This table records the ionisation energy and band gap obtained for 12 films with (010) faces. All values were calculated with revTPSS in VASP 6.6.1. These calculations started from structures that had already been relaxed with PBEsol.

```
crystal           crystal structure                    film  ionisation energy (eV)  band gap (eV)
Y2Sc2InN5(010)                 Immm                   4.7 Å                     3.5           1.10
ZrHfSe2O2(010)                    –  7 Å, Se at the surface                     4.5           0.20
In3Sb2P(010)                   Imm2                  13.4 Å                     4.6           0.49
AlIn2N3(010)                   Imm2                   5.1 Å                     4.6           0.31
Ga3In2SbAs4(010)                 Cm                   6.3 Å                     4.9           0.23
Ga2InAsP2(010)                 Imm2                   8.0 Å                     4.9           0.84
GaIn2As2P(010)                   Cm                   8.3 Å                     5.1           1.25
Ta2O5(010)                     Pmmn                  19.5 Å                     5.6           1.01
ZrHfO4(010)                       –   7 Å, O at the surface                     5.8           3.66
CsPbBr3(010)                   Pnma                   9.1 Å                     5.9           3.43
KCSN(010)                      Pbcm                  13.1 Å                     6.0           4.34
GaHO2(010)                     Pnma                   7.4 Å                     6.6           2.77
```

The calculated ionisation energy was highest for GaHO2(010) (6.6 eV) and lowest for Y2Sc2InN5(010) (3.5 eV). Crystals with a larger band gap mostly had a higher ionisation energy as well.

One exception was Y2Sc2InN5(010): its band gap was larger than that of Ga3In2SbAs4(010) (1.10 eV against 0.23 eV), yet its ionisation energy was lower (3.5 eV against 4.9 eV). Of the entries, 6 contain indium. Their mean ionisation energy was 4.6 eV, compared with 5.7 eV for the others.